Listed here are 9 point defects in crystals that contain niobium with their outward shift of the neighbours and density of states near the Fermi level. The values come from calculations with PBEsol, run in GPAW.

```json
[
  {"crystal": "Ti3NbSi4", "crystal structure": "Pmmm", "defect": "Si-on-Ti antisite (site 1 of 3), cell of 32 atoms", "mean outward shift of neighbours (Å)": 0.019, "DOS within 0.4 eV of the Fermi level (states/eV per atom)": 0.572},
  {"crystal": "Nb2Mo2Si5Ge3", "crystal structure": "Amm2", "defect": "Si vacancy (next to 1 Ge, 3 Mo, 2 Nb and 4 Si), cell of 35 atoms", "mean outward shift of neighbours (Å)": 0.014, "DOS within 0.4 eV of the Fermi level (states/eV per atom)": 0.412},
  {"crystal": "NbSi3C4", "crystal structure": "P3m1", "defect": "C vacancy (site 2 of 4), cell of 31 atoms", "mean outward shift of neighbours (Å)": -0.001, "DOS within 0.4 eV of the Fermi level (states/eV per atom)": 0.298},
  {"crystal": "TaNbAl6", "crystal structure": "C2/m", "defect": "Nb-on-Al antisite (next to 8 Al, 3 Nb and 1 Ta), cell of 24 atoms", "mean outward shift of neighbours (Å)": -0.005, "DOS within 0.4 eV of the Fermi level (states/eV per atom)": 0.330},
  {"crystal": "TaNbW5Mo", "crystal structure": "R3m", "defect": "W vacancy (next to 1 Mo, 1 Nb, 3 Ta and 9 W), cell of 31 atoms", "mean outward shift of neighbours (Å)": -0.025, "DOS within 0.4 eV of the Fermi level (states/eV per atom)": 0.555},
  {"crystal": "Nb3Al5", "crystal structure": "Pmmm", "defect": "Al vacancy (site 1 of 4), cell of 31 atoms", "mean outward shift of neighbours (Å)": -0.028, "DOS within 0.4 eV of the Fermi level (states/eV per atom)": 0.523},
  {"crystal": "Nb3Ir", "crystal structure": "Pm-3n", "defect": "Nb vacancy, cell of 31 atoms", "mean outward shift of neighbours (Å)": -0.030, "DOS within 0.4 eV of the Fermi level (states/eV per atom)": 0.800},
  {"crystal": "NbMoB4", "crystal structure": "P6/mmm", "defect": "Mo vacancy, cell of 23 atoms", "mean outward shift of neighbours (Å)": -0.052, "DOS within 0.4 eV of the Fermi level (states/eV per atom)": 0.325},
  {"crystal": "YNbSi4", "crystal structure": "Amm2", "defect": "Nb vacancy, cell of 29 atoms", "mean outward shift of neighbours (Å)": -0.114, "DOS within 0.4 eV of the Fermi level (states/eV per atom)": 0.321}
]
```

Across these crystals, densities of states near the Fermi level and outward shifts of the neighbours vary without evident connection. In this set the density of states near the Fermi level is highest for the Nb vacancy in Nb3Ir (0.800 states/eV per atom) and lowest for the C vacancy in NbSi3C4 (0.298 states/eV per atom).